The table lists the shear modulus, Debye temperature and volume per atom of 14 crystals that contain niobium. All values were calculated with SevenNet-0 in SevenNet.

```
crystal      structure  shear modulus (GPa)  elastic Debye temperature (K)  volume per atom (Å³)
Ti2Ta2NbVC6       Amm2                  128                            580                  10.6
HfTiTaNbN4        P2/m                   84                            425                  10.8
Ta3NbN4             C2                  147                            503                  11.0
TiNb2C3           Immm                  131                            658                  11.0
Nb2GeO6          P-3m1                   80                            547                  11.1
HfNbO4              Pc                   73                            443                  11.2
Zr3Ti2NbN6        C2/m                  101                            580                  11.3
Zr2NbCN2         P-3m1                  101                            545                  12.2
Sc2TaNbO8         Immm                   78                            543                  12.3
Sm2NbVO8           I-4                   36                            350                  13.2
Nb4Co7Ge6        Im-3m                   61                            369                  13.5
Sr3Hf2NbO9      P4/mmm                   79                            472                  14.1
Nb2Mo3          I4/mmm                   36                            260                  16.8
Nb3Sb            Pm-3n                   71                            356                  18.7
```

The volume per atom is largest for Nb3Sb, with 18.7 Å³. It is smallest for Ti2Ta2NbVC6, with 10.6 Å³. Where the volume per atom is larger, the shear modulus is mostly lower. Compare Zr2NbCN2 with Nb2GeO6. The volume per atom of Zr2NbCN2 is larger, at 12.2 Å³ versus 11.1 Å³. Its shear modulus, at 101 GPa versus 80 GPa, is higher all the same. A similar volume per atom does not mean a similar shear modulus. Ta3NbN4 has 11.0 Å³ and 147 GPa, while Nb2GeO6 has 11.1 Å³ and 80 GPa. The mean volume per atom is 10.9 Å³ for the 4 crystals that contain titanium. It is 13.4 Å³ for the remaining ones.